Computed bulk modulus and density of states near the Fermi level of crystals of two elements

For 13 crystals of two elements I ran PBE+D3 calculations in CP2K 2026.2. The table gives the resulting bulk modulus and density of states near the Fermi level.

| crystal | bulk modulus (GPa) | DOS within 0.2 eV of the Fermi level (states/eV per atom) |
|---|---|---|
| Li3In (Fm-3m) | 24.55 | 0.389 |
| GaBi (zinc blende) | 40.72 | 0.107 |
| InTe (NiAs type) | 43.38 | 0.345 |
| SrTl (CsCl type) | 23.25 | 0.575 |
| LaIn3 (Cu3Au type) | 53.40 | 0.510 |
| LaPb3 (Cu3Au type) | 49.81 | 0.625 |
| LaBi3 (Cu3Au type) | 53.81 | 0.559 |
| RbC8 (P6/mmm) | 93.11 | 0.237 |
| LuS (rock salt) | 108.51 | 0.409 |
| LuS (zinc blende) | 68.47 | 0.479 |
| PbBi (P4/mmm) | 45.05 | 0.504 |
| LaHg (CsCl type) | 57.15 | 1.367 |
| PbBi (WC type) | 47.84 | 0.547 |

The density of states near the Fermi level ranges from 0.107 states/eV per atom for GaBi to 1.367 states/eV per atom for LaHg. Sorting by density of states near the Fermi level gives no clear order in the bulk modulus.